# Tabulated minimum direct gaps for crystals of space group P-4m2

Calculated values of the minimum direct gaps are given below for 7 crystals of space group P-4m2. They were obtained with PW91+SOC, using GPAW. The structures used here had previously been relaxed with PBEsol. It should be borne in mind that the mean atomic mass is determined by the chemical formula alone and was not calculated.

```
crystal,minimum direct gap (eV),mean atomic mass (u)
InBN2,0.81,38.4
Al2AsP,1.40,40.0
ScInN2,1.95,46.9
GaInN2,0.37,53.1
Zn2SeS,1.55,60.4
Ga2AsP,1.05,61.3
GaAlAs2,0.98,61.6
```

At one end of the range lies ScInN2, with a minimum direct gap of 1.95 eV, and at the other end lies GaInN2, with a minimum direct gap of 0.37 eV. When the entries are compared, no systematic connection is found between the mean atomic mass and the minimum direct gap. When the 3 crystals that contain gallium are taken separately, their minimum direct gaps average 0.80 eV. The other crystals average 1.43 eV.